The maximum atomic spin moment, change in volume per atom and substitution energy of cadmium-doped crystals

None of the numbers below were measured. The maximum atomic spin moment, change in volume per atom and substitution energy of these 8 cadmium-doped crystals were calculated with r2SCAN in the unnamed code.

| crystal | crystal structure | defect | max. spin moment of an atom (μB) | change in volume (%) | substitution energy (eV) |
|---|---|---|---|---|---|
| TiAu2 | I4/mmm | Cd-doped, cell of 27 atoms | 0.578 | 0.730 | 0.9 |
| YCuO2 | R-3m | Cd-doped, cell of 28 atoms | 0.124 | 1.130 | 1.1 |
| Ga2S3 | P6_1 | Cd-doped, cell of 30 atoms | 0.392 | 1.817 | 1.2 |
| MgGaInO4 | R3m | Cd-doped, cell of 28 atoms | 0.171 | 0.727 | 3.2 |
| Li2O | Pnma | Cd-doped, cell of 48 atoms | 0.166 | 6.472 | 5.0 |
| Sc2O3 | C2/m | Cd-doped, cell of 45 atoms | 0.222 | 1.321 | 8.4 |
| Y2O3 | P-3m1 | Cd-doped, cell of 45 atoms | 0.140 | 0.516 | 8.5 |
| ZrO2 | P4_2/nmc | Cd-doped, cell of 48 atoms | 0.235 | 0.805 | 11.6 |

No crystal in the table exceeds the maximum atomic spin moment of Cd-doped TiAu2, at 0.578 μB, and none falls below that of Cd-doped YCuO2, at 0.124 μB. Knowing the substitution energy of a crystal here tells you little about its maximum atomic spin moment.

For these defects, which are neutral, the energies are given for atoms exchanged with the pure elements.